Table of volume per atom and density for crystals of space group Pm-3m

The volume per atom and density were calculated for 8 crystals of space group Pm-3m. The method is HSE06. The program is VASP. The mean atomic mass is not a calculated result. It follows from the formula.

```
crystal,volume per atom (Å³),density (g/cm³),mean atomic mass (u)
B,6.58,2.73,10.8
CaB6,10.11,2.46,15.0
Al,19.85,2.26,27.0
Ga,19.57,5.92,69.7
Ge,19.59,6.16,72.6
Nb,20.90,7.38,92.9
Sb,27.92,7.24,121.8
Ba,60.13,3.79,137.3
```

The volume per atom ranges from 6.58 Å³ for B to 60.13 Å³ for Ba. Crystals with a larger volume per atom mostly have a higher mean atomic mass. Compare Al and Ga. Al has a larger volume per atom, 19.85 Å³ against 19.57 Å³. Yet its mean atomic mass is lower, 27.0 u against 69.7 u.